## Maximum shift of a host atom and maximum gap near the Fermi level across fluorine interstitials in crystals that contain selenium, computed values

This report covers 6 fluorine interstitials in crystals that contain selenium. Their maximum shift of a host atom and maximum gap near the Fermi level were obtained from PBEsol calculations carried out with the unnamed plane-wave code.

```
crystal      crystal structure                            defect  max. shift of a host atom (Å)  max. gap near the Fermi level (eV)
MgZn4SeS4                  R3m  F interstitial, cell of 31 atoms                            0.3                                 1.9
Ca3SnSe4                  Pmmm  F interstitial, cell of 33 atoms                            0.4                                 1.0
MgHgTeSe                   R3m  F interstitial, cell of 29 atoms                            0.5                                 0.4
NaLiAl2Se4              C222_1  F interstitial, cell of 33 atoms                            1.0                                 2.3
Ge3SnTe2Se2                 P1  F interstitial, cell of 33 atoms                            1.6                                 0.3
BeCd3Se2S2                Cmm2  F interstitial, cell of 33 atoms                            2.0                                 1.2
```

Sorted from the largest maximum shift of a host atom to the smallest maximum shift of a host atom, the list starts with the F interstitial in BeCd3Se2S2 at 2.0 Å and ends with the F interstitial in MgZn4SeS4 at 0.3 Å. We looked for a trend between the maximum shift of a host atom and the maximum gap near the Fermi level here and found none worth stating.